### Crystals that contain hydrogen, calculated band gap and elastic constant C12

This table holds calculated band gap and elastic constant C12 of 9 crystals that contain hydrogen. Method: PBEsol, program: ABINIT 10.8.3.

| crystal | band gap (eV) | C12 (GPa) |
|---|---|---|
| LiHO (R3m) | 4.78 | 44.38 |
| SrH2 (fluorite) | 0.53 | 20.94 |
| BaLiH3 (cubic perovskite) | 2.07 | 14.76 |
| NaH (rock salt) | 3.61 | 12.32 |
| LiH (rock salt) | 2.74 | 10.46 |
| CaLiH3 (cubic perovskite) | 1.06 | 7.26 |
| KH (rock salt) | 3.25 | 6.12 |
| RbH (rock salt) | 2.69 | 4.58 |
| CsH (rock salt) | 2.07 | 2.01 |

LiHO has the largest band gap in the table, 4.78 eV, and SrH2 the smallest, 0.53 eV. The band gap does not follow the elastic constant C12 in any clear way here. Replacing one element by the next in its group does not shift the band gap steadily: LiH 2.74 eV, NaH 3.61 eV, KH 3.25 eV, RbH 2.69 eV, CsH 2.07 eV.